# Computed mean nearest-neighbour distance, density and formation energy of crystals that contain copper

For 15 crystals that contain copper, the table gives the mean nearest-neighbour distance, density and formation energy that VASP yields at the PBEsol level. The mean atomic mass does not come from the calculations but follows from the formula.

| crystal | structure | mean atomic mass (u) | mean nearest-neighbour distance (Å) | density (g/cm³) | formation energy (eV/atom) |
|---|---|---|---|---|---|
| Mg3CuO4 | Cm | 25 | 2.01 | 3.800 | -2.188 |
| CuS | rock salt | 48 | 2.40 | 5.714 | -0.157 |
| SrCuSnO4 | I4mm | 48 | 2.07 | 6.329 | -1.583 |
| Cd3CuSn2O8 | Pm | 55 | 2.10 | 7.347 | -1.273 |
| Ta2CuAgO6 | R32 | 63 | 2.02 | 9.143 | -2.049 |
| Al2CuRu | P4mm | 55 | 2.55 | 6.922 | -0.486 |
| CoCuAg2 | P2/m | 85 | 2.66 | 10.079 | 0.334 |
| CuAg4AuSn4 | Pm | 117 | 2.76 | 9.375 | 0.032 |
| NiCuRu2 | R3m | 81 | 2.53 | 10.881 | 0.152 |
| CoCu | P2/m | 61 | 2.43 | 9.353 | 0.141 |
| Cu3PS4 | Pmc2_1 | 44 | 2.15 | 4.184 | -0.203 |
| La2TiCuS6 | Fm-3m | 58 | 2.49 | 4.901 | -1.337 |
| MgCd3Cu2O6 | P3m1 | 49 | 2.05 | 6.016 | -1.097 |
| Hf2Cu | I4/mmm | 140 | 2.80 | 12.923 | -0.161 |
| Al2CoCu | P2_1 | 44 | 2.39 | 5.939 | -0.391 |

- At 12.923 g/cm³, the density of Hf2Cu exceeds that of every other crystal here, and at 3.800 g/cm³, the density of Mg3CuO4 falls below all the rest.
- Where the density is higher, the mean atomic mass is usually higher too.
- An exception is SrCuSnO4, whose density of 6.329 g/cm³ is higher than that of La2TiCuS6 (4.901 g/cm³), while its mean atomic mass, 48 u, is lower than that of La2TiCuS6, 58 u.
- Density divides mean atomic mass by volume per atom. For La2TiCuS6 the volume per atom is 19.705 Å³, for SrCuSnO4 it is 12.515 Å³, and this extra room makes La2TiCuS6 the less dense of the two even though its atoms are heavier.
- Despite a similar density, 9.375 g/cm³ for CuAg4AuSn4 and 9.353 g/cm³ for CoCu, the two differ clearly in the mean atomic mass: 117 u against 61 u.
- Splitting the table, we find a mean density of 4.933 g/cm³ for the 3 crystals that contain sulfur and of 8.176 g/cm³ for all others.